Results for films that contain cobalt: surface energy and mean nearest-neighbour distance

This table covers 11 films that contain cobalt. Their surface energy and mean nearest-neighbour distance come from CHGNet 0.3.0 calculations run in the chgnet package.

```
crystal        crystal structure    film  surface energy (J/m²)  mean nearest-neighbour distance (Å)
CoAg(11-20)              WC type   8.1 Å                   0.53                                 2.49
SrCo2As2(101)             I4/mmm   7.5 Å                   0.66                                 2.48
BaCo2As2(101)             I4/mmm   3.8 Å                   0.72                                 2.52
CaCo2As2(101)             I4/mmm   7.4 Å                   0.79                                 2.43
FeCo2Si(110)             Heusler   5.9 Å                   1.10                                 2.37
Mn2CoNi(110)              P4/mmm   8.1 Å                   1.20                                 2.41
CoPd(11-20)                 R-3m   8.0 Å                   1.20                                 2.50
Sc3CoC4(100)                Immm   8.5 Å                   1.22                                 1.84
Co2Si(001)                  Pnma  13.9 Å                   1.82                                 2.29
FeCo3(11-20)               P-6m2   3.7 Å                   1.83                                 2.40
TiCoSi(10-10)              P-62m   5.2 Å                   1.94                                 2.37
```

As the surface energy increases, the mean nearest-neighbour distance mostly decreases. CoPd(11-20) and CaCo2As2(101) run against this tendency: CoPd(11-20) has the higher surface energy (1.20 J/m² against 0.79 J/m²), yet its mean nearest-neighbour distance is larger, 2.50 Å against 2.43 Å. CoPd(11-20) and Sc3CoC4(100) match closely in surface energy (1.20 J/m², 1.22 J/m²) yet not in mean nearest-neighbour distance (2.50 Å, 1.84 Å).